Results for crystals that contain niobium: longitudinal speed of sound, formation energy and Debye temperature

We look at 14 crystals that contain niobium in this table. The longitudinal speed of sound, formation energy and Debye temperature were calculated with SevenNet-0, using SevenNet. The column for mean atomic mass needs no calculation. The formula gives it directly.

\begin{tabular}{lrrrrr}
\hline
crystal & structure & mean atomic mass (u) & longitudinal speed of sound (km/s) & formation energy (eV/atom) & elastic Debye temperature (K) \\
\hline
Na4Ta3NbO12 & Im-3m & 45.99 & 7.329 & -2.609 & 579 \\
NbCo2Pt & P4/mmm & 101.46 & 4.628 & -0.331 & 289 \\
Ta2NbN3 & P3 & 82.80 & 5.802 & -0.956 & 387 \\
NbSb2O7F & Cmmm & 42.49 & 7.632 & -1.740 & 605 \\
ZrNb3O8 & P2/m & 41.49 & 7.142 & -2.641 & 465 \\
Sc2TaNbO8 & C2 & 40.98 & 5.835 & -3.093 & 439 \\
ZrNbPb2O6 & P4/mmm & 69.45 & 5.454 & -2.182 & 371 \\
Nb2IrRuO8 & Cmmm & 50.59 & 6.314 & -1.753 & 423 \\
TiNbO4 & P2\_1 & 34.13 & 5.871 & -2.638 & 457 \\
Li2NbAsO6 & R3 & 27.77 & 5.016 & -1.991 & 373 \\
TaNbAg2O6 & C2 & 58.56 & 3.664 & -1.922 & 216 \\
HfNbO4 & Cmmm & 55.90 & 6.262 & -2.963 & 416 \\
TiNbWN3 & P3m1 & 61.11 & 6.248 & -0.921 & 391 \\
TaNb5C6 & P-62m & 59.80 & 6.889 & -0.453 & 469 \\
\hline
\end{tabular}

Compare the Debye temperature with the longitudinal speed of sound. On the whole, a higher Debye temperature comes with a higher longitudinal speed of sound. Compare Sc2TaNbO8 with HfNbO4. The Debye temperature is 439 K for Sc2TaNbO8 and 416 K for HfNbO4. By the tendency, you would expect the opposite of what we find: the longitudinal speed of sound of Sc2TaNbO8 is lower, 5.835 km/s against 6.262 km/s. The longitudinal speed of sound spans a range from 3.664 km/s for TaNbAg2O6 to 7.632 km/s for NbSb2O7F.